# Point defects in crystals that contain germanium, calculated change in volume per atom and distance to the site's neighbours

The change in volume per atom and distance to the site's neighbours of 15 point defects in crystals that contain germanium in this table come from CHGNet 0.3.0 calculations in the chgnet package.

| crystal | crystal structure | defect | change in volume (%) | mean distance to neighbours (Å) |
|---|---|---|---|---|
| Si5GeN8 | I-4 | 12.5% C | 2.453 | 1.8167 |
| Si3Ge3N8 | Pm | 8.33% Al | 0.010 | 1.8579 |
| SiGeO4 | Cmmm | Al-doped, cell of 24 atoms | -0.772 | 1.8945 |
| Ge3Sn3N8 | R-3m | Cr-doped, cell of 28 atoms | -0.118 | 1.9365 |
| Ge2SiN4 | R3m | 6.25% C | 0.788 | 1.9599 |
| GeNi2O4 | spinel | Cr-doped, cell of 28 atoms | 0.708 | 2.0396 |
| SiGe5 | Imm2 | 11.1% B | -2.020 | 2.0981 |
| Zr3GeO8 | I-42m | In-doped, cell of 24 atoms | 0.826 | 2.2795 |
| Si5Ge | C2/m | 5% As | 0.210 | 2.4208 |
| Ge | P6_3/mmc | Mn-doped, cell of 48 atoms | -0.661 | 2.4440 |
| Si4Ge | R3m | 16.7% Ga | 0.198 | 2.4545 |
| Si3Ge | P2/m | Al-doped, cell of 32 atoms | 0.710 | 2.4987 |
| MnCo2Ge | Heusler | 25% Ni | 0.409 | 2.5003 |
| Si5GePb2 | Cmm2 | 25% Al | -4.026 | 2.5010 |
| Si7Ge3 | R3m | Mg-doped, cell of 30 atoms | 1.565 | 2.6170 |

The largest distance to the site's neighbours belongs to Mg-doped Si7Ge3 (2.6170 Å), the smallest to Si5GeN8 with 12.5% C (1.8167 Å). Here the distance to the site's neighbours says little about the change in volume per atom.